Calculated elastic constant C33 and mean nearest-neighbour distance of crystals of space group P4/mmm that contain tungsten

The elastic constant C33 and mean nearest-neighbour distance reported here for 12 crystals of space group P4/mmm that contain tungsten are calculated values. I obtained them with SevenNet-l3i5, as implemented in SevenNet, and list them in the table.

| crystal | C33 (GPa) | mean nearest-neighbour distance (Å) |
|---|---|---|
| ReW3O12 | 603.9 | 1.9162 |
| WMoO6 | 541.6 | 1.9265 |
| VWN2 | 583.3 | 2.1270 |
| WMoN2 | 428.5 | 2.1799 |
| Ba2TiWO6 | 262.4 | 2.1877 |
| Co7W | 270.3 | 2.5138 |
| BaCaW2S6 | 124.7 | 2.5735 |
| CrAl5CuW | 250.1 | 2.6459 |
| TiAl5CoW | 199.3 | 2.6596 |
| NbAl5CuW | 210.7 | 2.6830 |
| ZrAl6W | 210.7 | 2.7372 |
| Al6CuW | 137.9 | 2.7414 |

The mean nearest-neighbour distance ranges from 1.9162 Å for ReW3O12 to 2.7414 Å for Al6CuW. Crystals with a higher elastic constant C33 tend to have a smaller mean nearest-neighbour distance, although the trend is not strict. The trend breaks down for ZrAl6W relative to BaCaW2S6. Its elastic constant C33 is higher, at 210.7 GPa against 124.7 GPa, but its mean nearest-neighbour distance is larger, at 2.7372 Å against 2.5735 Å.